Mean nearest-neighbour distance and bulk modulus across a set of crystals that contain sodium

We start from 9 crystals that contain sodium. For each of them the table gives the mean nearest-neighbour distance and bulk modulus, calculated at the r2SCAN level with GPAW 26.7.0.

<table>
<tr><th>crystal</th><th>mean nearest-neighbour distance (Å)</th><th>bulk modulus (GPa)</th></tr>
<tr><td>NaLiPtH4 (I-4m2)</td><td>1.849</td><td>30</td></tr>
<tr><td>Na3PSe4 (I-43m)</td><td>2.512</td><td>23</td></tr>
<tr><td>NaBeAs (P6_3/mmc)</td><td>2.516</td><td>48</td></tr>
<tr><td>NaCuSe (P4/nmm)</td><td>2.686</td><td>47</td></tr>
<tr><td>NaGa2TlTe4 (I422)</td><td>2.844</td><td>25</td></tr>
<tr><td>NaLi5Bi2 (P3m1)</td><td>2.845</td><td>24</td></tr>
<tr><td>NaBr (rock salt)</td><td>2.977</td><td>23</td></tr>
<tr><td>NaLi7 (Im-3m)</td><td>3.112</td><td>12</td></tr>
<tr><td>Na5Li3 (Im-3m)</td><td>3.448</td><td>9</td></tr>
</table>

The mean nearest-neighbour distance ranges from 1.849 Å for NaLiPtH4 to 3.448 Å for Na5Li3. In most cases, the crystal with the higher bulk modulus has the smaller mean nearest-neighbour distance. NaGa2TlTe4 and Na3PSe4 go against this. The bulk modulus is higher for NaGa2TlTe4 (25 GPa) than for Na3PSe4 (23 GPa), whereas the mean nearest-neighbour distance of NaGa2TlTe4, 2.844 Å, is larger than that of Na3PSe4, 2.512 Å.